For 8 crystals of four elements, the electronic permittivity, static permittivity, Young's modulus and band gap were calculated with r2SCAN using the unnamed plane-wave code, and the results are given below.

| crystal | electronic relative permittivity | static relative permittivity | Young's modulus (GPa) | band gap (eV) |
|---|---|---|---|---|
| ZnAlGaSe4 (I-4) | 6.15 | 8.99 | 68 | 2.545 |
| Ba2TaAlO6 (Fm-3m) | 4.31 | 24.33 | 263 | 4.137 |
| Ca2ScBiO6 (R-3) | 4.37 | 37.12 | 178 | 2.876 |
| Ca2MgHg3O6 (C2/m) | 4.19 | 7.66 | 57 | 2.681 |
| Ca2Mg4TeS5 (C2/m) | 5.26 | 17.31 | 105 | 2.148 |
| Al2GaAsP2 (Imm2) | 8.36 | 10.48 | 127 | 1.773 |
| MgSc2HfO6 (R3) | 4.07 | 16.55 | 220 | 5.133 |
| Ca2SiGeO6 (Fm-3m) | 3.71 | 24.53 | 370 | 3.001 |

As a tendency, the Young's modulus was higher for crystals with a higher static permittivity. Ca2ScBiO6 and Ba2TaAlO6 did not follow this tendency. Ca2ScBiO6 had the higher static permittivity of the two (37.12 against 24.33), but its Young's modulus of 178 GPa was lower than the 263 GPa of Ba2TaAlO6. Of the entries, 5 contain oxygen. Their mean Young's modulus was 218 GPa, compared with 100 GPa for the others.